## Crystals of space group Pm that contain sulfur: effective electron mass, effective hole mass and lattice parameter b

For 8 crystals of space group Pm that contain sulfur, the effective electron mass, effective hole mass and lattice parameter b were calculated with PBE, using CP2K, and the results are collected in the following table. The column with the mean atomic mass requires no calculation, since it is determined by the formula alone.

<table>
<tr><th>crystal</th><th>mean atomic mass (u)</th><th>electron mass (mₑ)</th><th>hole mass (mₑ)</th><th>b (Å)</th></tr>
<tr><td>Zn2Cd2Se3S</td><td>78.1</td><td>0.08</td><td>0.236</td><td>4.16</td></tr>
<tr><td>Cd4SeS3</td><td>78.1</td><td>0.10</td><td>0.282</td><td>4.25</td></tr>
<tr><td>Zn4TeSeS2</td><td>66.5</td><td>0.12</td><td>0.300</td><td>4.04</td></tr>
<tr><td>MgZnCd2TeS3</td><td>67.3</td><td>0.15</td><td>0.322</td><td>4.22</td></tr>
<tr><td>BaSr7Zn4S12</td><td>58.2</td><td>0.30</td><td>0.689</td><td>4.13</td></tr>
<tr><td>Ba5Sr3Zn4S12</td><td>66.5</td><td>0.38</td><td>0.695</td><td>4.23</td></tr>
<tr><td>Ba7SrZn4S12</td><td>70.6</td><td>0.38</td><td>0.657</td><td>4.29</td></tr>
<tr><td>Pb2TeS</td><td>143.5</td><td>0.59</td><td>0.165</td><td>4.44</td></tr>
</table>

On the whole, the crystals with the larger lattice parameter b are also those with the higher mean atomic mass. An exception is Ba5Sr3Zn4S12. Its lattice parameter b of 4.23 Å exceeds the 4.16 Å of Zn2Cd2Se3S, but its mean atomic mass, 66.5 u, is lower than that of Zn2Cd2Se3S, 78.1 u. Of the crystals in the table, 3 contain selenium. Their mean lattice parameter b is 4.15 Å, and that of the others 4.26 Å. The lattice parameter b ranges from 4.04 Å for Zn4TeSeS2 to 4.44 Å for Pb2TeS.